### Computed transverse speed of sound and Poisson's ratio across crystals that contain thorium

We report the transverse speed of sound and Poisson's ratio of 7 crystals that contain thorium, calculated at the r2SCAN level with the unnamed code.

```
crystal    structure  transverse speed of sound (km/s)  Poisson's ratio
Th3Sc     Cu3Au type                             1.764             0.25
ThNCl         P4/nmm                             2.371             0.28
ThVB4           Cmmm                             4.753             0.16
ThAl8Cu4      I4/mmm                             3.205             0.28
ThAl4C4         I4/m                             4.452             0.23
Th4As3P        Im-3m                             1.891             0.34
ThWB4           Cmmm                             4.250             0.17
```

- Where the Poisson's ratio is higher, the transverse speed of sound is usually lower.
- An exception is ThNCl, whose Poisson's ratio of 0.28 exceeds that of Th3Sc (0.25), yet whose transverse speed of sound (2.371 km/s) is higher than that of Th3Sc (1.764 km/s).
- Among all entries, ThVB4 has the highest transverse speed of sound at 4.753 km/s, while Th3Sc has the lowest at 1.764 km/s.